The volume per atom, density and density of states near the Fermi level of 7 crystals of space group P-3m1 were obtained from LDA calculations performed with Quantum ESPRESSO 7.5 and are collected in the table. It is known that LDA usually gives slightly smaller volumes than measured, which leads to slightly too high densities.

```
crystal   volume per atom (Å³)  density (g/cm³)  DOS within 0.2 eV of the Fermi level (states/eV per atom)
Zr2HfN3                   11.4            9.752                                                       0.30
Si3C                      16.0            2.502                                                       0.28
TaAl                      16.5           10.457                                                       0.60
Ge3C                      17.9            5.346                                                       0.29
SrIn2H2                   17.9            5.922                                                       0.05
AlCo2Pb2                  18.2           10.224                                                       0.84
Sn3C                      22.9            6.677                                                       0.39
```

- Of all entries, AlCo2Pb2 has the highest density of states near the Fermi level and SrIn2H2 the lowest, with 0.84 states/eV per atom and 0.05 states/eV per atom respectively.
- A tendency is observed for the density to be higher where the density of states near the Fermi level is higher.
- Si3C goes against this: its density of states near the Fermi level is higher than that of SrIn2H2 (0.28 states/eV per atom against 0.05 states/eV per atom), yet its density is lower (2.502 g/cm³ against 5.922 g/cm³).
- A continuous increase of the density of states near the Fermi level is found in the series Si3C 0.28 states/eV per atom, Ge3C 0.29 states/eV per atom, Sn3C 0.39 states/eV per atom, where one element is successively replaced by the one below it in the same group.